Calculations with PBEsol in GPAW 26.7.0 gave the density of states near the Fermi level and degree of spin polarisation near the Fermi level of 8 crystals that contain manganese, which the table reports. The column of mean atomic mass is derived from the formula alone.

| crystal | mean atomic mass (u) | DOS within 0.2 eV of the Fermi level (states/eV per atom) | degree of spin polarisation (%) |
|---|---|---|---|
| MnCo2Pt5 (Cmmm) | 143.5 | 1.1 | 4 |
| MnRuAs (P-62m) | 77.0 | 0.5 | 26 |
| MnAlIn (Fmmm) | 65.6 | 0.6 | 22 |
| MnNi2Ge (Heusler) | 61.2 | 0.7 | 26 |
| La2VMnS6 (Fm-3m) | 57.6 | 0.7 | 58 |
| Ti3Mn3InP (Amm2) | 56.8 | 0.7 | 16 |
| CaMn2AsP (I4mm) | 51.2 | 0.6 | 28 |
| MnNiP2 (P-3m1) | 43.9 | 0.5 | 13 |

Ordering the crystals by mean atomic mass gives no recognisable order in the degree of spin polarisation near the Fermi level. The calculations say nothing about whether every crystal here can be made. Some have so far existed only on paper.